Calculated density, formation energy and minimum direct gap: crystals that contain tin

Here 8 crystals that contain tin are listed with density, formation energy and minimum direct gap. These values were calculated in VASP 6.6.1 with r2SCAN.

```
crystal	density (g/cm³)	formation energy (eV/atom)	minimum direct gap (eV)
HfSnO4 (P2_1/c)	8.1	-2.87	3.326
GeSnO4 (P-6m2)	2.9	-1.50	2.819
SnO2 (P6_422)	3.7	-1.39	2.646
K2SnI6 (P2_1/c)	4.1	-1.15	1.188
ZrSnSe2S2 (Cm)	4.7	-1.01	0.264
Mg2SiSnN4 (C2)	4.3	-0.93	2.814
ZnSnTeSe (P3m1)	4.9	-0.36	1.110
SiSn (Pnnm)	4.5	0.13	0.429
```

The density is highest for HfSnO4 (8.1 g/cm³). It is lowest for GeSnO4 (2.9 g/cm³). No clear link between the density and the formation energy appears in these data.